**Table of maximum zone-centre phonon frequency without LO shift and elastic constant C13 for crystals of space group P4/mmm that contain molybdenum**

Calculated with HSE06 in the unnamed code: maximum zone-centre phonon frequency without LO shift and elastic constant C13 for 8 crystals of space group P4/mmm that contain molybdenum.

```
crystal,"max. phonon at Γ, no LO shift (cm⁻¹)",C13 (GPa)
Pt2WMo,227.1,203
Rh2WMo,229.0,201
NbCu6Mo,248.9,162
TaMo7,267.1,164
TaW2Mo3,276.1,171
VMo7,295.4,165
AlCu2Mo,301.7,144
NbMoSi4,423.9,101
```

The elastic constant C13 of Pt2WMo, 203 GPa, is the highest in the table. That of NbMoSi4, 101 GPa, is the lowest. Maximum zone-centre phonon frequency without LO shift tends to be lower where elastic constant C13 is higher. TaW2Mo3 and NbCu6Mo go against this: TaW2Mo3 has the higher elastic constant C13 (171 GPa against 162 GPa) but the higher maximum zone-centre phonon frequency without LO shift (276.1 cm⁻¹ against 248.9 cm⁻¹). For the 3 crystals that contain tungsten, mean elastic constant C13 is 192 GPa. For all others it is 147 GPa.